Crystals of two elements: density, longitudinal speed of sound and shear modulus

Listed here are 18 crystals of two elements together with their density, longitudinal speed of sound and shear modulus. The calculations used PET-OMat-S as implemented in UPET.

| crystal | density (g/cm³) | longitudinal speed of sound (km/s) | shear modulus (GPa) |
|---|---|---|---|
| Fe3Co2 (Fmmm) | 8.289 | 5.820 | 84.57 |
| FeMo3 (R-3m) | 9.688 | 5.407 | 74.62 |
| MnFe3 (P2/m) | 8.254 | 5.815 | 80.61 |
| NiCu (P4/mmm) | 9.073 | 5.435 | 67.62 |
| CoAu4 (I4/m) | 16.748 | 3.099 | 18.87 |
| ThPt5 (P6/mmm) | 17.829 | 4.061 | 75.33 |
| AgPb (P4/nmm) | 10.643 | 2.550 | 14.50 |
| CuO (wurtzite) | 5.726 | 5.323 | 19.86 |
| FeRu (Fd-3m) | 10.094 | 5.214 | 100.44 |
| CsF (rock salt) | 4.406 | 2.794 | 9.98 |
| Co9Mo (P-6m2) | 9.143 | 5.684 | 80.90 |
| HfO2 (fluorite) | 10.720 | 6.126 | 116.30 |
| Al5Co (P2/m) | 3.654 | 6.580 | 43.85 |
| Ti3Au (Cu3Au type) | 8.384 | 4.496 | 29.22 |
| Fe2Ni3 (Immm) | 8.579 | 5.835 | 81.81 |
| MnFe3 (Cmmm) | 8.199 | 5.728 | 80.80 |
| ZnO (zinc blende) | 5.451 | 5.793 | 41.20 |
| CaAg (CsCl type) | 4.769 | 3.395 | 14.02 |

- As a rule, the entries with a higher longitudinal speed of sound are also those with a higher shear modulus.
- Compare Al5Co with FeRu. Al5Co has the higher longitudinal speed of sound, 6.580 km/s against 5.214 km/s, and still its shear modulus of 43.85 GPa is lower than the 100.44 GPa of FeRu.
- Of all entries, Al5Co has the highest longitudinal speed of sound (6.580 km/s) and AgPb the lowest (2.550 km/s).